Listed here are 14 crystals of three elements and their density and formation energy, each value calculated by VASP 6.6.1 with PBE.

```json
[
  {"crystal": "Ta5MoC6 (Cmmm)", "density (g/cm³)": 13.4, "formation energy (eV/atom)": -0.525},
  {"crystal": "TaNbC2 (Pmm2)", "density (g/cm³)": 10.6, "formation energy (eV/atom)": -0.217},
  {"crystal": "Pd3PtSi4 (P4mm)", "density (g/cm³)": 8.9, "formation energy (eV/atom)": -0.520},
  {"crystal": "CoMo6Se8 (R-3)", "density (g/cm³)": 7.0, "formation energy (eV/atom)": -0.390},
  {"crystal": "Zr7C3N4 (C2/m)", "density (g/cm³)": 6.9, "formation energy (eV/atom)": -1.446},
  {"crystal": "NdAlO3 (cubic perovskite)", "density (g/cm³)": 6.8, "formation energy (eV/atom)": -3.195},
  {"crystal": "CrWB8 (C2/m)", "density (g/cm³)": 6.6, "formation energy (eV/atom)": -0.191},
  {"crystal": "HfZnSb2 (R3m)", "density (g/cm³)": 6.3, "formation energy (eV/atom)": 0.097},
  {"crystal": "EuSiN2 (P3m1)", "density (g/cm³)": 6.1, "formation energy (eV/atom)": -0.624},
  {"crystal": "Ti4NbN5 (Immm)", "density (g/cm³)": 6.0, "formation energy (eV/atom)": -1.594},
  {"crystal": "MnPbS3 (P6_3mc)", "density (g/cm³)": 5.6, "formation energy (eV/atom)": -0.398},
  {"crystal": "V3NiSi4 (R3)", "density (g/cm³)": 5.2, "formation energy (eV/atom)": -0.423},
  {"crystal": "CoNi4Si10 (Immm)", "density (g/cm³)": 4.8, "formation energy (eV/atom)": -0.392},
  {"crystal": "Mg6Te5S (Cm)", "density (g/cm³)": 3.5, "formation energy (eV/atom)": -0.943}
]
```

Sorting by density gives no clear trend in formation energy. Similar density, different formation energy: Zr7C3N4 at 6.9 g/cm³ and −1.446 eV/atom, NdAlO3 at 6.8 g/cm³ and −3.195 eV/atom.